### The density of states near the Fermi level and density of crystals that contain carbon

Calculations with PBE in GPAW gave the density of states near the Fermi level and density of 11 crystals that contain carbon. The table below shows the results. PBE usually gives volumes slightly larger than measured ones. Its densities are therefore slightly too low.

```
crystal      structure  DOS within 0.2 eV of the Fermi level (states/eV per atom)  density (g/cm³)
Zr2Mo3Sn2C3       P3m1                                                      0.682             6.81
HfAlC2           P-6m2                                                      0.649             7.04
TaWC2             Imm2                                                      0.587            14.62
Pb3C             P-4m2                                                      0.542             9.30
TaGaGeC           P3m1                                                      0.422             7.96
GaC           P6_3/mmc                                                      0.400             5.22
TiTaC2            R-3m                                                      0.305             9.77
Si3Sn4C             Pm                                                      0.297             5.28
Ge4SnC3           P3m1                                                      0.224             5.70
ZrHf2C3          P-3m1                                                      0.143            10.51
Nb2CO            P-6m2                                                      0.124             7.85
```

Zr2Mo3Sn2C3 has the highest density of states near the Fermi level in the table (0.682 states/eV per atom). The lowest belongs to Nb2CO (0.124 states/eV per atom). Knowing the density of a crystal in this table says little about its density of states near the Fermi level. A similar density does not mean a similar density of states near the Fermi level. TaGaGeC and Nb2CO have a density of 7.96 g/cm³ and 7.85 g/cm³, but a density of states near the Fermi level of 0.422 states/eV per atom and 0.124 states/eV per atom.